Computed maximum atomic spin moments for crystals that contain manganese

For this table we took 10 crystals that contain manganese and ran vdW-DF-cx calculations in SIESTA 5.4.2 to get their maximum atomic spin moments. We did not relax the structures in these runs. That had been done beforehand with PBEsol. Unlike the other columns, the mean atomic mass needed no calculation, since the formula fixed it.

```
crystal      structure  mean atomic mass (u)  max. spin moment of an atom (μB)
Mn2GaCdNi4        R-3m                 65.85                               3.4
HfMnGe           P-62m                102.02                               2.2
Mn2FeNi3          Pmmm                 56.97                               2.4
MnCoSb           I-4m2                 78.54                               3.2
Mn2GaNi4Pb        R-3m                 77.70                               3.5
La2Mn2O7         Fd-3m                 45.43                               2.8
MnGa2O4         spinel                 36.91                               4.5
Mg2Mn3AlSe8       R-3m                 62.30                               3.8
Y2Mn2O7          Fd-3m                 36.33                               2.8
Mn2CoNiP2       P2_1/m                 48.24                               2.5
```

Here mean atomic mass did not follow maximum atomic spin moment in either direction in any clear way. We grouped together the 3 crystals that contain gallium. Their maximum atomic spin moment averaged 3.8 μB, while the other crystals averaged 2.8 μB. MnGa2O4 stood out with the largest maximum atomic spin moment of the set, 4.5 μB, and HfMnGe with the smallest maximum atomic spin moment, 2.2 μB.